## Calculated band gaps of crystals of three elements

The table below lists the band gaps of 6 crystals of three elements, as calculated with LDA+U in SIESTA. A prior relaxation with r2SCAN+D3(BJ) provided the crystal structures on which these calculations are based. The mean atomic mass is taken from the chemical formula and does not depend on the calculations.

```
crystal	mean atomic mass (u)	band gap (eV)
Mg2SO4 (P2/c)	20.67	0.944
MgMn2O8 (P-3m1)	23.83	1.679
Cu2SO4 (P2/c)	31.88	1.292
Zn2SO4 (P2/c)	32.40	2.640
Cd2SO4 (P2/c)	45.84	1.704
Hg2SO4 (P2/c)	71.03	1.992
```

Of the crystals in the table, Zn2SO4 has the largest band gap, at 2.640 eV, and Mg2SO4 the smallest band gap, at 0.944 eV. Across the table, crystals with a larger band gap mostly have a higher mean atomic mass as well, although the link is not strict.

One exception is MgMn2O8 compared with Cu2SO4. Although the band gap of MgMn2O8 is larger, at 1.679 eV against 1.292 eV, its mean atomic mass of 23.83 u is lower than the 31.88 u of Cu2SO4. The crystals MgMn2O8 and Cd2SO4 have nearly the same band gap (1.679 eV and 1.704 eV) but clearly different values of mean atomic mass, 23.83 u and 45.84 u respectively.